Calculated outward shift of the neighbours, maximum shift of a host atom and maximum gap near the Fermi level of point defects in crystals that contain tellurium

Each of the 15 point defects in crystals that contain tellurium below appears with its outward shift of the neighbours, maximum shift of a host atom and maximum gap near the Fermi level. The values come from calculations with PBEsol in VASP.

```
crystal,crystal structure,defect,mean outward shift of neighbours (Å),max. shift of a host atom (Å),max. gap near the Fermi level (eV)
Li2ZrTeO6,R3,"Zr vacancy, cell of 39 atoms",0.1,0.965,2.3
Zn4CdTe5,R3m,"Cd-on-Zn antisite (site 3 of 4), cell of 30 atoms",0.1,0.144,0.9
GeSnTeSe,R3m,"Sn vacancy, cell of 27 atoms",0.1,0.174,0.4
Sb2TeSe2,–,"Sb vacancy, sheet, cell of 34 atoms",0.0,0.212,0.8
Cd4TeSeS2,Pm,"Cd-on-Te antisite, cell of 32 atoms",0.0,0.756,0.6
Mg2ZnCdTe4,P3m1,"Zn vacancy, cell of 31 atoms",-0.1,0.440,1.3
Zn2TeSe,P3m1,"Zn vacancy (next to 3 Se and 1 Te), cell of 35 atoms",-0.1,0.246,0.8
MgPb3Te2Se2,R-3m,"Pb vacancy (next to 6 Te), cell of 31 atoms",-0.1,0.286,0.5
MgZn2Te3,P3m1,"Zn vacancy (site 1 of 2), cell of 23 atoms",-0.1,0.352,1.3
Mg2TeSe,Pmn2_1,"Se-on-Te antisite, cell of 32 atoms",-0.2,0.188,1.9
MgZn5Te6,Cm,"Zn vacancy (site 2 of 5), cell of 23 atoms",-0.2,0.229,1.2
Cd3TeSe2,P3m1,"Cd vacancy (site 4 of 6), cell of 35 atoms",-0.2,0.408,0.2
Zn6Te5S,P-4m2,"Zn vacancy (site 2 of 3), cell of 23 atoms",-0.2,0.205,1.0
MgZnTe2,P3m1,"Te vacancy (next to 3 Mg and 1 Zn), cell of 35 atoms",-0.3,0.610,1.1
MgTe,Imm2,"Te vacancy, +0.5% biaxial strain in the (110) plane, cell of 31 atoms",-0.4,0.418,1.8
```

Across the table, the maximum gap near the Fermi level and the outward shift of the neighbours appear unrelated. Of the crystals in the table, 7 contain selenium. Their mean maximum gap near the Fermi level is 0.7 eV, against 1.4 eV for the remainder.